### Crystals that contain oxygen: net spin moment per atom and degree of spin polarisation near the Fermi level

Below are 11 crystals that contain oxygen with their net spin moment per atom and degree of spin polarisation near the Fermi level. The values come from MS2 calculations run in VASP 6.6.1. The structures come from an earlier relaxation with PBEsol. The mean atomic mass comes from the formula alone, not from the calculations.

| crystal | structure | mean atomic mass (u) | net moment per atom (μB) | degree of spin polarisation (%) |
|---|---|---|---|---|
| NdClO | P4/nmm | 65.2 | 1.000 | 100.00 |
| VCuTeO | P4/nmm | 64.5 | 0.511 | 68.39 |
| MnGa2SiO6 | P-6m2 | 31.8 | 0.467 | 20.75 |
| MnGa2SnO6 | P-6m2 | 40.9 | 0.401 | 14.59 |
| LaVO3 | cubic perovskite | 47.6 | 0.400 | 99.86 |
| MnGa2PbO6 | P-6m2 | 49.8 | 0.398 | 24.70 |
| LaFeO3 | cubic perovskite | 48.6 | 0.200 | 100.00 |
| La2VCuO6 | P4/mmm | 48.8 | 0.153 | 68.55 |
| TiTaO4 | Cmmm | 48.8 | 0.113 | 63.92 |
| Ba2TaRuO6 | P4/mmm | 65.3 | 0.110 | 70.64 |
| La2TiGaO6 | P4/mmm | 49.1 | 0.070 | 61.58 |

Sorted by mean atomic mass, the crystals show no orderly pattern in their net spin moments per atom. NdClO and Ba2TaRuO6 have nearly the same mean atomic mass, 65.2 u and 65.3 u, but clearly different net spin moments per atom: 1.000 μB and 0.110 μB. The net spin moment per atom ranges from 0.070 μB for La2TiGaO6 to 1.000 μB for NdClO.